# Calculated values of elastic constant C33, volume per atom and longitudinal speed of sound across crystals of space group P4/mmm that contain palladium

The table below lists the calculated elastic constant C33, volume per atom and longitudinal speed of sound of 15 crystals of space group P4/mmm that contain palladium. All values were obtained with PBEsol in the unnamed code.

```
crystal   C33 (GPa)  volume per atom (Å³)  longitudinal speed of sound (km/s)
AuPdSn4      106.71                23.499                               3.255
NiPdSn4      130.82                21.075                               3.896
In4CoPd      140.76                20.170                               4.055
In2Pd        159.14                20.772                               3.542
ZnPd         188.71                13.703                               4.848
CaPd5Se      188.89                16.588                               4.508
AgPd         197.47                15.507                               4.433
CuPd2Sn      219.55                15.109                               4.670
InAuPd2      220.30                16.241                               4.307
ZnNiPd2      232.70                13.076                               4.821
PdRuSi2      241.93                13.065                               5.932
NiPd2Sn      259.10                14.685                               5.021
Mn4Co3Pd     286.72                11.944                               6.138
PdMoSi2      318.43                13.730                               5.606
PdRu         373.48                13.904                               5.974
```

In general, the longitudinal speed of sound is lower where the volume per atom is larger, although the trend is not strict. An exception is PdRu: its volume per atom is larger than that of ZnNiPd2 (13.904 Å³ against 13.076 Å³), yet its longitudinal speed of sound is higher (5.974 km/s against 4.821 km/s). The volume per atom ranges from 11.944 Å³ for Mn4Co3Pd up to 23.499 Å³ for AuPdSn4.